# Films with (11-20) faces: surface energy and mean nearest-neighbour distance

For 12 films with (11-20) faces, the surface energy and mean nearest-neighbour distance were calculated with UPET at the PET-MAD-S 1.6 level and are given in the table.

| crystal | crystal structure | film | surface energy (J/m²) | mean nearest-neighbour distance (Å) |
|---|---|---|---|---|
| ZnGeAsP(11-20) | R3m | 3.9 Å | 0.6 | 2.2801 |
| Zn3Cd2SeS4(11-20) | R3m | 7.9 Å | 0.4 | 2.3543 |
| WMoB4(11-20) | R3m | 6.0 Å | 3.0 | 1.8790 |
| GaInBi2(11-20) | R-3m | 6.4 Å | 0.3 | 2.9008 |
| ZnCd3Se4(11-20) | P3m1 | 4.2 Å | 0.3 | 2.5031 |
| GaInN2(11-20) | R-3m | 9.4 Å | 1.6 | 2.0197 |
| AlAg(11-20) | R-3m | 8.8 Å | 1.1 | 2.7310 |
| MgZn3O4(11-20) | P3m1 | 8.1 Å | 1.3 | 1.9157 |
| InBSbN(11-20) | R3m | 5.4 Å | 0.7 | 1.8175 |
| WSiC2(11-20) | R3m | 7.8 Å | 2.4 | 1.8798 |
| ZnS(11-20) | R3m | 9.6 Å | 0.5 | 2.2830 |
| CsMgCl3(11-20) | P6_3/mmc | 14.9 Å | 0.2 | 2.6837 |

The surface energy is highest for WMoB4(11-20) (3.0 J/m²) and lowest for CsMgCl3(11-20) (0.2 J/m²). A larger mean nearest-neighbour distance usually goes together with a lower surface energy in this table. One exception is GaInN2(11-20). Its mean nearest-neighbour distance is larger than that of InBSbN(11-20) (2.0197 Å against 1.8175 Å), but its surface energy, 1.6 J/m², is higher than that of InBSbN(11-20), 0.7 J/m². AlAg(11-20) and Zn3Cd2SeS4(11-20) form another exception. Although AlAg(11-20) has a larger mean nearest-neighbour distance than Zn3Cd2SeS4(11-20) (2.7310 Å and 2.3543 Å), the surface energy of AlAg(11-20) (1.1 J/m²) is higher than that of Zn3Cd2SeS4(11-20) (0.4 J/m²).